The table lists band gap and minimum optical phonon frequency for 11 crystals of space group R3m, calculated with PBE in VASP.

```
crystal     band gap (eV)  min. optical phonon at Γ (cm⁻¹)
CaMgTeSe              1.8                               88
BaMgTeSe              1.7                               70
CrAgS2                0.8                               31
Si3SnC4               0.6                              113
Al4GaSb5              0.5                               35
CrAgSe2               0.3                               41
LiAlTe2               0.3                               40
V2MnCoAs2             0.2                              142
Zr2FeRuSe2            0.0                              114
In4As3P               0.0                               33
CrAgTe2               0.0                               52
```

Between minimum optical phonon frequency and band gap there is no evident correlation here. Across the table, the minimum optical phonon frequency ranges from 31 cm⁻¹ for CrAgS2 to 142 cm⁻¹ for V2MnCoAs2.